# Crystals that contain titanium: volume per atom and shear modulus

The table below lists the volume per atom and shear modulus of 15 crystals that contain titanium, all calculated with PET-MAD-S 1.6 in UPET 0.3.1.

```
crystal,structure,volume per atom (Å³),shear modulus (GPa)
Ti2WSnS8,C2/m,20.5,29
TiWSi2,Pmm2,14.5,70
TiPN3,Amm2,12.9,78
Hf2Ti2Si3Ge,Pm,16.2,87
ZrHf2TiSi4,Pm,16.6,91
Zr2HfTiSi8,Cm,16.0,93
ZrTi3Si4,P2_1/m,15.6,93
Li2TiWO6,P4/m,10.6,97
TiVSi4,C2/m,13.4,99
TiMoSi2,Pmc2_1,14.2,101
Hf3TiAl2C2,P-3m1,15.8,113
Ti2NbVSi8,C222,13.7,128
ZrHf2Ti2N5,I4/mmm,11.0,136
Ti3V2CN4,R3m,9.3,151
Ti2V2WC5,R3m,9.7,170
```

- At the top end of the volume per atom range sits Ti2WSnS8 with 20.5 Å³, and at the bottom end sits Ti3V2CN4 with 9.3 Å³.
- There is a general tendency for the volume per atom to be smaller in crystals whose shear modulus is higher.
- Exceptions exist. For Hf3TiAl2C2, the shear modulus is 113 GPa and the volume per atom 15.8 Å³, for TiPN3 they are 78 GPa and 12.9 Å³, so the shear modulus of Hf3TiAl2C2 is higher while its volume per atom is larger.
- Ti2NbVSi8 and Li2TiWO6 are another exception: Ti2NbVSi8 has the higher shear modulus (128 GPa against 97 GPa), yet its volume per atom is larger (13.7 Å³ against 10.6 Å³).
- The 3 crystals that contain nitrogen have a mean volume per atom of 11.1 Å³. The rest average 14.7 Å³.